This table summarises the band gaps of 9 crystals of space group R3m that contain sulfur. The values are not measured but were calculated with r2SCAN in the unnamed plane-wave code. These calculations start from structures that had already been relaxed with PBEsol. The column of mean atomic mass is obtained from the formula of each crystal rather than from the calculations.

```
crystal     band gap (eV)  mean atomic mass (u)
MnCoSeS               0.0                  56.2
YbTlSeS               0.0                 122.1
GeSn4Te2S3            0.1                  89.9
Sn4SeS7               1.2                  64.9
Mg5Zn3S8              1.5                  35.9
Zn4CdS5               2.2                  53.4
ZnS                   2.8                  48.7
Mg4CdS5               2.9                  37.0
Mg2Zn3S5              3.0                  40.5
```

The mean band gap is 0.4 eV among the 3 crystals that contain selenium and 2.1 eV among those that do not. A larger band gap is, for the most part, accompanied by a lower mean atomic mass. One departure concerns ZnS and Mg5Zn3S8. With a band gap of 2.8 eV, ZnS exceeds Mg5Zn3S8 (1.5 eV), while its mean atomic mass, at 48.7 u, is higher than that of Mg5Zn3S8, at 35.9 u.